## Crystals of space group Pmmn that contain oxygen and their minimum direct gap and formation energy

The table below lists the minimum direct gap and formation energy of 17 crystals of space group Pmmn that contain oxygen, as calculated with PBEsol in VASP 6.6.1.

| crystal | minimum direct gap (eV) | formation energy (eV/atom) |
|---|---|---|
| CaMgO2 | 4.26 | −2.863 |
| HfTiO4 | 2.25 | −3.306 |
| Ca2Mg2OF6 | 4.62 | −3.530 |
| LiTa3O8 | 3.05 | −2.786 |
| HfSnO4 | 1.93 | −2.636 |
| CaZnO2 | 2.87 | −2.197 |
| SnPbOF2 | 2.13 | −1.890 |
| Ta3CuO8 | 0.39 | −2.479 |
| HfGeO4 | 1.18 | −2.491 |
| NaTa3O8 | 3.13 | −2.793 |
| KTa3O8 | 3.19 | −2.824 |
| MgCdO2 | 1.58 | −1.891 |
| Ta3AgO8 | 1.47 | −2.506 |
| ZnSnO2 | 0.79 | −1.120 |
| Mg2Zn2OF6 | 3.68 | −2.744 |
| ZrHfO4 | 4.18 | −3.592 |
| Mg2Hg2OF6 | 1.94 | −2.303 |

The highest formation energy is found for ZnSnO2 and the lowest for ZrHfO4. As the formation energy increases, the minimum direct gap mostly decreases. SnPbOF2 and HfGeO4 form an exception: with formation energy values of −1.890 eV/atom and −2.491 eV/atom, the minimum direct gap of SnPbOF2 (2.13 eV) is larger than that of HfGeO4 (1.18 eV). Of the crystals in the table, 3 contain tin. Their mean formation energy is −1.882 eV/atom, and that of the others −2.736 eV/atom. The formation energy decreases at every step of the series LiTa3O8 −2.786 eV/atom, NaTa3O8 −2.793 eV/atom, KTa3O8 −2.824 eV/atom, in which one element is replaced by the next one down its group.